## Calculated work function and energy above the bulk of sheets that contain sulfur

Each of the 8 sheets that contain sulfur below is given with its work function and energy above the bulk. These were calculated with PBE+D3(BJ) in VASP 6.6.1.

| crystal | form | work function (eV) | energy above the bulk (J/m²) |
|---|---|---|---|
| ZrSnSe3S | single layer | 5.846 | 0.366 |
| Ti2Sn2SeS7 | single layer | 6.079 | 0.397 |
| TiSnS4 | 4 layers | 6.254 | 0.440 |
| HfTeS | 4 layers | 5.256 | 0.443 |
| TaBiS4 | 4 layers | 6.096 | 0.444 |
| Hf3TaSe7S | 2 layers | 4.982 | 0.491 |
| Ta2SiS2 | 2 layers | 5.037 | 0.594 |
| ReMoS4 | 5 layers | 4.409 | 0.616 |

The work function is largest for TiSnS4 (6.254 eV) and smallest for ReMoS4 (4.409 eV). Where the energy above the bulk is higher, the work function is mostly smaller. This does not hold for TiSnS4 and ZrSnSe3S. TiSnS4 has the higher energy above the bulk of the two, 0.440 J/m² against 0.366 J/m². Its work function of 6.254 eV is larger than the 5.846 eV of ZrSnSe3S.